### Calculated density and volume per atom for crystals that contain titanium

The density and volume per atom below were calculated for 8 crystals that contain titanium with revTPSS, using VASP 6.6.1. Mean atomic mass is fixed by the formula and is not a result of the calculations.

```
crystal      structure  density (g/cm³)  mean atomic mass (u)  volume per atom (Å³)
TiBe         CsCl type             3.82                 28.44                  12.4
TiSi2SnO8         Pmmm             4.93                 29.23                   9.8
TiC             P6_3mc             4.23                 29.94                  11.7
TiAl3       Cu3Au type             3.47                 32.20                  15.4
BaCaTi2O6         Amm2             4.98                 36.91                  12.3
TiCo2      cubic Laves             7.81                 55.24                  11.7
PbTiO3            P4mm             8.14                 60.61                  12.4
TiIr2WO8            Pm             9.35                 62.01                  11.0
```

Mean atomic mass and density mostly rise together: a higher mean atomic mass usually means a higher density. Not all crystals follow this. TiAl3 has a higher mean atomic mass than TiSi2SnO8 (32.20 u against 29.23 u) but a lower density (3.47 g/cm³ against 4.93 g/cm³).

TiAl3 has the heavier atoms, yet it is less dense than TiSi2SnO8. Each atom occupies 15.4 Å³, against 9.8 Å³ in TiSi2SnO8, and that difference in volume decides the density. The density ranges from 3.47 g/cm³ for TiAl3 to 9.35 g/cm³ for TiIr2WO8. Of the crystals, 4 contain oxygen. Their mean density is 6.85 g/cm³, against 4.83 g/cm³ for the others.